I calculated volume per atom, maximum zone-centre phonon frequency without LO shift, formation energy and minimum optical phonon frequency for 11 crystals of space group P-3m1 with MACE-MPA-0+D3(BJ), using MACE. The results are collected in the table below.

```
crystal	volume per atom (Å³)	max. phonon at Γ, no LO shift (cm⁻¹)	formation energy (eV/atom)	min. optical phonon at Γ (cm⁻¹)
Ce2SnO6	12.64	531.6	-2.992	100.30
Mg2CdAs2	21.84	275.4	-0.365	58.50
Sr3Nb2CdO9	14.29	833.9	-2.789	-169.39
SiSn4Se10	24.80	337.0	-0.374	11.32
LaScO3	13.62	612.9	-3.557	73.88
LaLuO3	14.21	530.6	-3.703	59.11
In2SeS	28.80	274.8	-0.550	20.49
Bi4P2Se3	26.67	232.1	-0.194	24.34
TiSn4S10	21.47	361.9	-0.700	18.20
Al2SeS	23.12	423.0	-0.771	34.13
Sc2GaInS6	22.02	434.6	-1.151	21.96
```

On the whole, a larger volume per atom goes with a lower maximum zone-centre phonon frequency without LO shift in this table. Sr3Nb2CdO9 and Ce2SnO6 are an exception. Sr3Nb2CdO9 has the larger volume per atom (14.29 Å³ against 12.64 Å³). Yet its maximum zone-centre phonon frequency without LO shift is higher, at 833.9 cm⁻¹ against 531.6 cm⁻¹. I find the largest volume per atom for In2SeS (28.80 Å³) and the smallest for Ce2SnO6 (12.64 Å³). I obtain almost equal volumes per atom for Sr3Nb2CdO9 and LaLuO3, 14.29 Å³ and 14.21 Å³, yet a maximum zone-centre phonon frequency without LO shift of 833.9 cm⁻¹ for Sr3Nb2CdO9 and 530.6 cm⁻¹ for LaLuO3.

Where the phonon table shows a negative frequency, the mode is in fact imaginary. This tells me the structure cannot remain stable in this form.